# Calculated maximum zone-centre phonon frequency without LO shift and longitudinal speed of sound of crystals of space group R3m that contain arsenic

The following table gives maximum zone-centre phonon frequency without LO shift and longitudinal speed of sound for 9 crystals of space group R3m that contain arsenic. The values were obtained with PET-OMat-S, as implemented in UPET 0.3.1. The column with the mean atomic mass follows from the formula alone.

```
crystal      max. phonon at Γ, no LO shift (cm⁻¹)  mean atomic mass (u)  longitudinal speed of sound (km/s)
Al7As3P4                                   452.09                  38.4                                6.76
Al2In2AsN5                                 699.38                  42.9                                6.06
Al3Ga2As5                                  370.56                  59.5                                5.29
Ga8SbAs2P5                                 360.73                  61.5                                5.12
AlIn4As3P2                                 354.42                  77.3                                4.44
GaInAs2                                    232.15                  83.6                                4.14
In5SbAs3P                                  288.49                  95.2                                3.85
Ga3In4Sb6As                                228.04                 105.3                                3.59
ZnTlAsSe                                   206.20                 105.9                                3.38
```

The ranking by mean atomic mass is the exact reverse of the ranking by longitudinal speed of sound for all crystals in the table. Averaged over the 4 crystals that contain aluminium, the longitudinal speed of sound is 5.64 km/s, compared with 4.02 km/s for the rest. Calculations of this kind cannot tell whether each of these crystals can be prepared, and some of them exist only on paper.